### Point defects in crystals that contain lanthanum: density of states near the Fermi level, substitution energy, distance to the site's neighbours and change in volume per atom

Here 11 point defects in crystals that contain lanthanum appear with their density of states near the Fermi level, substitution energy, distance to the site's neighbours and change in volume per atom, each computed with PBEsol using the unnamed plane-wave code.

| crystal | crystal structure | defect | DOS within 0.4 eV of the Fermi level (states/eV per atom) | substitution energy (eV) | mean distance to neighbours (Å) | change in volume (%) |
|---|---|---|---|---|---|---|
| La2Sb | I4/mmm | As-doped, cell of 30 atoms | 1.155 | −0.178 | 3.238 | −1.21 |
| La3Ag4Sn4 | Immm | Y-doped, cell of 33 atoms | 0.295 | 0.265 | 3.223 | −0.85 |
| LaMnSi2 | Cmcm | Ce-doped, −1% biaxial strain in the (010) plane, cell of 32 atoms | 0.686 | 0.069 | 3.133 | −0.57 |
| LaAu | Cmcm | Cu-doped, −0.5% biaxial strain in the (001) plane, cell of 24 atoms | 0.850 | 1.400 | 3.084 | −0.55 |
| La | hcp | Y-doped, +0.8% biaxial strain in the (0001) plane, cell of 36 atoms | 1.725 | 0.079 | 3.664 | −0.13 |
| La2Al7Cu | P4mm | Fe-doped, cell of 40 atoms | 0.386 | 0.625 | 2.367 | −0.04 |
| LaGa2PtIr | Cmme | Zn-doped, cell of 30 atoms | 0.502 | 0.932 | 2.512 | 0.04 |
| LaSi2 | I4_1/amd | Ga-doped, cell of 30 atoms | 0.494 | −0.130 | 2.413 | 0.31 |
| LaInCu2 | Heusler | Pd-doped, cell of 32 atoms | 0.462 | −0.727 | 2.958 | 0.49 |
| La2Al3In | Pmm2 | Hg-doped, cell of 24 atoms | 0.593 | −0.169 | 2.709 | 0.66 |
| LaCoO3 | R-3c | Sn-doped, cell of 40 atoms | 0.469 | −0.911 | 2.035 | 4.38 |

The table shows a tendency for the distance to the site's neighbours to decrease as the change in volume per atom increases. Pd-doped LaInCu2 and Fe-doped La2Al7Cu go against this tendency: Pd-doped LaInCu2 has the larger change in volume per atom (0.49 % against −0.04 %), yet its distance to the site's neighbours is larger (2.958 Å against 2.367 Å). Y-doped La and Y-doped La3Ag4Sn4 form one more exception. Y-doped La has the larger change in volume per atom, −0.13 % against −0.85 %, but the distance to the site's neighbours of Y-doped La, at 3.664 Å, is larger than the 3.223 Å we find for Y-doped La3Ag4Sn4. Of all entries, Sn-doped LaCoO3 reaches the largest change in volume per atom (4.38 %), while As-doped La2Sb stays at the smallest (−1.21 %).

The defects are neutral, and their energies refer to atoms exchanged with the pure elements.